Minimum direct gap and volume per atom for crystals of three elements

The minimum direct gap and volume per atom given here for 14 crystals of three elements come from revTPSS calculations in VASP.

| crystal | minimum direct gap (eV) | volume per atom (Å³) |
|---|---|---|
| Ga2SbP (P-4m2) | 0.20 | 24.246 |
| Ru4Si3Ge (R3) | 0.31 | 13.172 |
| SrZn2As2 (P-3m1) | 0.47 | 22.109 |
| YPtSb (half-Heusler) | 0.47 | 23.381 |
| GeSnO4 (I4_1/a) | 1.21 | 10.500 |
| ZrSiO4 (Cmmm) | 1.46 | 10.428 |
| TiPtSi (half-Heusler) | 1.82 | 16.662 |
| SrTiO3 (P6_3/mmc) | 1.88 | 12.523 |
| CuScO2 (P6_3/mmc) | 2.39 | 12.943 |
| CsLuS2 (R-3m) | 2.63 | 25.504 |
| ScInO3 (R32) | 3.06 | 12.501 |
| Hf3SnO8 (P-43m) | 3.89 | 11.056 |
| LaScO3 (R-3c) | 4.16 | 13.402 |
| LaLuO3 (P3m1) | 4.46 | 14.390 |

The largest minimum direct gap belongs to LaLuO3 (4.46 eV), the smallest minimum direct gap to Ga2SbP (0.20 eV). In this table, the minimum direct gap does not follow the volume per atom in any clear way. Ru4Si3Ge and CuScO2 are close in volume per atom, at 13.172 Å³ and 12.943 Å³, yet far apart in minimum direct gap, at 0.31 eV and 2.39 eV.